## Results for crystals that contain germanium: density, Poisson's ratio and Young's modulus

The 9 crystals that contain germanium in the following table were each treated with MACE-MPA-0 in MACE 0.3.16, and the table shows the calculated density, Poisson's ratio and Young's modulus.

```
crystal,structure,density (g/cm³),Poisson's ratio,Young's modulus (GPa)
Si2GeSnO8,Cmm2,5.46,0.2401,357.58
SiGe2SnO8,Cmmm,5.84,0.2464,322.24
Mo10Si3Ge3,Fmm2,8.98,0.3229,255.35
Co3PdSi2Ge2,Pm,7.63,0.3084,187.71
SiGeN2O,P2_1,3.63,0.1994,165.56
Pd3PtSi2Ge2,Pm,9.49,0.3336,133.18
Pt6Si2Ge,P31m,15.70,0.3957,112.68
Ge3Sn,P-4m2,5.36,0.3058,66.39
ZnNi2Ge,Heusler,8.58,0.4373,54.59
```

At the top of the range for Poisson's ratio is ZnNi2Ge, with 0.4373. At the bottom is SiGeN2O, with 0.1994. As the Poisson's ratio becomes higher, the density mostly becomes higher too, with some exceptions. Compare ZnNi2Ge with Pd3PtSi2Ge2: ZnNi2Ge has the higher Poisson's ratio (0.4373 against 0.3336) but the lower density (8.58 g/cm³ against 9.49 g/cm³).